Values of transverse speed of sound, elastic constant C12 and elastic constant C13 are given for 9 crystals of two elements. All were calculated with PET-OMat-S in UPET 0.3.1.

```
crystal           transverse speed of sound (km/s)  C12 (GPa)  C13 (GPa)
TiO2 (P4_2/mnm)                               5.15     171.51     151.63
V3Cu2 (I4/mmm)                                2.82     145.76     115.37
AlMo2 (I4/mmm)                                3.11     129.19     145.70
Co3Rh (R-3m)                                  3.27     118.22      87.85
Al2Fe (I4/mmm)                                4.51     104.15     101.96
HfAg3 (P6_3/mmc)                              1.64      87.71      80.77
ZrAg (P4/nmm)                                 2.35      83.43      81.23
NbSi2 (P6_422)                                4.69      72.82      93.17
In2Te5 (I4/m)                                 1.60      -3.93      11.69
```

The elastic constant C12 is highest for TiO2 (171.51 GPa) and lowest for In2Te5 (-3.93 GPa). A higher elastic constant C12 mostly goes with a higher elastic constant C13 in this set. The tendency does not hold in every case. Compare HfAg3 and NbSi2: the former has the higher elastic constant C12 (87.71 GPa against 72.82 GPa), but its elastic constant C13 is lower (80.77 GPa against 93.17 GPa).